Table of crystals of three elements with their computed minimum direct gaps

For 14 crystals of three elements we calculated the minimum direct gaps with HSE03 in VASP, and the table collects the results. The geometry of each crystal comes from an earlier relaxation with PBEsol. We didn't compute the mean atomic mass. It is set by the formula of each crystal.

| crystal | structure | mean atomic mass (u) | minimum direct gap (eV) |
|---|---|---|---|
| GaInSb2 | P-4m2 | 107 | 0.291 |
| GaInAs2 | I-42d | 84 | 0.689 |
| ZnHgS2 | P3m1 | 83 | 1.304 |
| Na3SbSe4 | I-43m | 63 | 1.627 |
| GaAlP2 | P3m1 | 40 | 2.361 |
| Si5SnC6 | P3m1 | 28 | 3.166 |
| PbSb2O6 | P-31m | 61 | 3.347 |
| AlInO3 | R3c | 38 | 3.818 |
| NaCoO2 | R-3m | 28 | 3.928 |
| TiGeO4 | Pnc2 | 31 | 4.133 |
| SrHCl | P6_3/mmc | 41 | 4.558 |
| HfTiO4 | P-3m1 | 48 | 4.787 |
| Na6ICl5 | Cmmm | 37 | 5.567 |
| ScAl3O6 | R3 | 22 | 6.902 |

- The minimum direct gap spans from 0.291 eV for GaInSb2 up to 6.902 eV for ScAl3O6.
- If you sort by mean atomic mass, the minimum direct gap tends to drop as you go along. It is a tendency, not a strict rule.
- Not every pair fits. For HfTiO4 the mean atomic mass is 48 u and for Si5SnC6 it is 28 u, so HfTiO4 is ahead there. Its minimum direct gap, however, is larger: 4.787 eV for HfTiO4, 3.166 eV for Si5SnC6.
- For the 3 crystals that contain gallium, the minimum direct gap averages 1.114 eV, compared with 3.922 eV for the remaining ones.